A table of density and volume per atom for crystals that contain vanadium

Below you will find 8 crystals that contain vanadium, together with their density and volume per atom. These numbers were calculated using MACE 0.3.16 and MACE-MPA-0. Unlike the other columns, the mean atomic mass is simply worked out from the formula of each crystal.

```
crystal,density (g/cm³),volume per atom (Å³),mean atomic mass (u)
V3Re7 (P3m1),16.3,14.79,146
V3Cr5 (P4/mmm),6.9,12.34,52
La2VCoS6 (P4/mmm),5.0,19.39,58
NbVC2 (R-3m),6.8,10.26,42
VP2 (C2/m),4.6,13.55,38
Hf2VRh (I4_1/amd),12.0,17.61,128
VCr3B3C (Amm2),6.4,8.18,31
V3Pt (Pm-3n),10.4,13.88,87
```

The highest density in this table is that of V3Re7, 16.3 g/cm³, while the lowest is that of VP2, 4.6 g/cm³. As a rule, crystals with a higher density also have a higher mean atomic mass, though there are exceptions. Compare NbVC2 with La2VCoS6. Although NbVC2 has the higher density of the two (6.8 g/cm³ and 5.0 g/cm³), its mean atomic mass of 42 u is lower than the 58 u of La2VCoS6. Why is La2VCoS6 less dense than NbVC2 when its atoms are heavier? Its volume per atom is 19.39 Å³, against 10.26 Å³ for NbVC2. Density is the mean atomic mass divided by the volume per atom, so the extra room more than makes up for the extra mass.